The table brings together 9 films that contain cobalt and their density of states near the Fermi level and work function, every figure the result of a calculation with PBE, run in GPAW 26.7.0. The crystal structures had already been relaxed with PBEsol before these calculations were made.

| crystal | crystal structure | film | DOS within 0.2 eV of the Fermi level (states/eV per atom) | work function (eV) |
|---|---|---|---|---|
| AlCo2Si2(11-20) | P-3m1 | 3.9 Å | 0.7 | 4.6 |
| HfCo2Si2(100) | I4/mmm | 7.4 Å | 1.0 | 4.6 |
| FeCo(11-20) | R-3m | 5.0 Å | 1.1 | 3.4 |
| Be2GaCo4Ge(11-20) | R-3m | 5.8 Å | 0.9 | 4.6 |
| Al5Co(001) | P2/m | 19.4 Å | 0.5 | 4.1 |
| Al2CoNi(110) | P4/mmm | 8.0 Å | 0.6 | 4.8 |
| Co3Pd2Pt(11-20) | – | 8 Å, Pt at the surface | 1.3 | 5.0 |
| TiTaCo2Si2(100) | Pmn2_1 | 3.6 Å | 1.0 | 4.4 |
| CoNiSi4(11-20) | R-3m | 7.5 Å | 0.4 | 5.0 |

There is no obvious pattern linking the work function to the density of states near the Fermi level in this set.